## Crystals that contain aluminium: computed minimum direct gaps

Calculations with mBJ in VASP were carried out for 14 crystals that contain aluminium, and the resulting minimum direct gaps are collected in the table. Prior to these calculations, the geometries were relaxed using another method, PBE. The mean atomic mass in the table is not a result of the calculations but follows directly from the formula.

| crystal | minimum direct gap (eV) | mean atomic mass (u) |
|---|---|---|
| Al2O3 (R3m) | 5.923 | 20.39 |
| AlN (rock salt) | 6.378 | 20.49 |
| Al3InO6 (Cm) | 5.120 | 29.18 |
| AlGa3O6 (R3) | 5.144 | 33.21 |
| Al5As2P3 (I-4m2) | 2.313 | 37.77 |
| AlGa5N6 (R3) | 3.245 | 38.30 |
| La2YAl3O9 (Cmmm) | 4.007 | 39.44 |
| Al3In5O12 (P1) | 3.561 | 42.35 |
| AlGa2P3 (Imm2) | 2.788 | 43.23 |
| TaAlO4 (Pbcn) | 4.647 | 45.32 |
| AlGa2AsP2 (P3m1) | 2.247 | 50.55 |
| AlGa2InP4 (Pm) | 2.004 | 50.64 |
| AlGa2As3 (P3m1) | 1.471 | 65.20 |
| AlInSe3 (R-3c) | 0.439 | 75.74 |

A larger minimum direct gap mostly goes together with a lower mean atomic mass in this table. An exception is found for TaAlO4 and Al5As2P3: TaAlO4 has the larger minimum direct gap of the two (4.647 eV against 2.313 eV), yet its mean atomic mass is higher (45.32 u against 37.77 u). In terms of minimum direct gap, AlN comes out on top with 6.378 eV, and AlInSe3 at the bottom with 0.439 eV. A mean minimum direct gap of 4.734 eV is obtained for the 6 crystals that contain oxygen, compared with 2.611 eV for the others.